**A table of Debye temperature, c-axis thermal expansion coefficient at 300 K and elastic constant C12 for crystals of space group P-6m2**

Here are 8 crystals of space group P-6m2, each with its Debye temperature, c-axis thermal expansion coefficient at 300 K and elastic constant C12 as calculated with PBEsol in VASP.

```
crystal	elastic Debye temperature (K)	c-axis thermal expansion coefficient at 300 K (×10⁻⁶/K)	C12 (GPa)
BaLiAs	255.5	18.5	22
RbSrCO3F	336.2	9.6	34
Al3Rh	348.3	8.2	78
NiIr3	368.1	9.6	229
Al2NiCu	492.5	7.7	92
NiRu3	525.1	7.5	197
ZrWC2	559.6	5.6	194
VWN2	712.7	5.2	189
```

- The c-axis thermal expansion coefficient at 300 K mostly goes down as the Debye temperature goes up.
- NiIr3 and Al3Rh run the other way. The Debye temperature of NiIr3, at 368.1 K, is higher than the 348.3 K of Al3Rh, yet the c-axis thermal expansion coefficient at 300 K of NiIr3 is larger, at 9.6 ×10⁻⁶/K against 8.2 ×10⁻⁶/K.
- The Debye temperature is highest for VWN2 (712.7 K) and lowest for BaLiAs (255.5 K).